# A table of band gaps for crystals that contain yttrium

For 9 crystals that contain yttrium, we calculate the band gaps with r2SCAN, running the calculations in VASP, and collect the results in the table below. Before these calculations, PBEsol relaxes the crystal structures. Unlike the other columns, the mean atomic mass needs no calculation beyond the formula itself.

```
crystal            band gap (eV)  mean atomic mass (u)
Y3AlN4 (P-43m)             1.121                 43.72
Li4YNbN4 (P2/m)            1.242                 26.56
Y2ScGaN4 (C2/m)            1.033                 43.56
Y3AlO6 (Cm)                4.481                 38.97
YAl3N4 (P3m1)              2.768                 28.23
YScAl2N4 (R3m)             0.682                 30.48
LuYNi4Si4 (C2/m)           0.000                 61.10
Y5InN6 (P2/m)              1.060                 53.62
LuYPt2Sb2 (P-4m2)          0.463                149.59
```

Between LuYNi4Si4, at 0.000 eV, and Y3AlO6, at 4.481 eV, lie the band gaps of all the other crystals. Crystals with a larger band gap mostly have a lower mean atomic mass. The trend does not hold for Y3AlN4 and YScAl2N4. The band gap of Y3AlN4 (1.121 eV) exceeds that of YScAl2N4 (0.682 eV), while the mean atomic mass of Y3AlN4 (43.72 u) is higher than the 30.48 u of YScAl2N4.